## Density and mean nearest-neighbour distance of selected crystals that contain oxygen

Using PET-OMAD-S within UPET 0.3.1, we calculated the density and mean nearest-neighbour distance of 13 crystals that contain oxygen. The results are collected in the table.

```
crystal            density (g/cm³)  mean nearest-neighbour distance (Å)
W3MoO12 (I4mm)                 6.3                                1.825
Ba2TiSnO6 (Fm-3m)              6.7                                2.161
K2O (rutile)                   2.1                                2.636
WGeO5 (I4mm)                   5.0                                1.809
SiO2 (fluorite)                4.2                                1.969
MgZn5O6 (P-3m1)                6.4                                2.125
CuO (P4_2/mmc)                 6.2                                1.928
Ga2O3 (R-3c)                   6.4                                1.931
Ca2CuO3 (Immm)                 4.3                                2.035
Sc3GaO6 (R3)                   4.5                                2.006
NbAlO4 (P-4m2)                 5.2                                1.898
ZrWO5 (Pmn2_1)                 5.9                                1.895
YTaO4 (P2/c)                   7.6                                1.975
```

The highest density in the table, 7.6 g/cm³, belongs to YTaO4, and the lowest, 2.1 g/cm³, to K2O. The mean nearest-neighbour distance and the density do not appear to be correlated in any systematic way for these crystals.